## Crystals of space group P3m1: calculated effective electron mass, band gap and effective hole mass

Listed below are 11 crystals of space group P3m1 together with their effective electron mass, band gap and effective hole mass. These values were obtained from r2SCAN+rVV10 calculations in VASP 6.6.1. The crystal structures used here had previously been relaxed with r2SCAN. The mean atomic mass is included for reference. It is determined by the formula, not by the calculations.

```
crystal     electron mass (mₑ)  mean atomic mass (u)  band gap (eV)  hole mass (mₑ)
CaTiN2                   2.233                  29.0           1.88           0.711
Al3B5N8                  0.553                  15.4           4.49           0.921
Cd4TeSe2S                0.090                  95.9           0.41           0.254
ZnCd2HgSe4               0.060                 100.8           0.50           0.168
ZnCd2HgS4                0.126                  77.4           1.01           0.337
MgZnSeS                  0.206                  50.2           2.33           0.456
ZrSi2GeO8                0.703                  29.0           4.65           2.030
ZrSi3C4                  1.183                  27.9           0.90           2.071
ZnCd2HgTe4               0.061                 125.1           0.63           0.153
Al3In5N8                 0.128                  47.9           0.86           0.433
ZnPbSeS                  0.701                  95.9           0.76           0.667
```

Of the crystals in the table, CaTiN2 has the largest effective electron mass, at 2.233 mₑ, and ZnCd2HgSe4 has the smallest, at 0.060 mₑ. As a rule, though not without exceptions, the crystals with the larger effective electron mass are also those with the larger effective hole mass. The tendency is not followed by CaTiN2 and ZrSi2GeO8. Here CaTiN2 has the larger effective electron mass, 2.233 mₑ compared with 0.703 mₑ, while its effective hole mass of 0.711 mₑ is smaller than the value of 2.030 mₑ for ZrSi2GeO8. A close match in effective electron mass does not imply a close match in effective hole mass. The effective electron mass of ZrSi2GeO8 is 0.703 mₑ and that of ZnPbSeS is 0.701 mₑ, while the corresponding effective hole masses are 2.030 mₑ and 0.667 mₑ. Going down the group for the one changing element, the effective electron mass varies without a consistent direction: ZnCd2HgS4 0.126 mₑ, ZnCd2HgSe4 0.060 mₑ, ZnCd2HgTe4 0.061 mₑ. A mean effective electron mass of 0.084 mₑ is obtained for the 4 crystals that contain cadmium, against 0.815 mₑ for all others.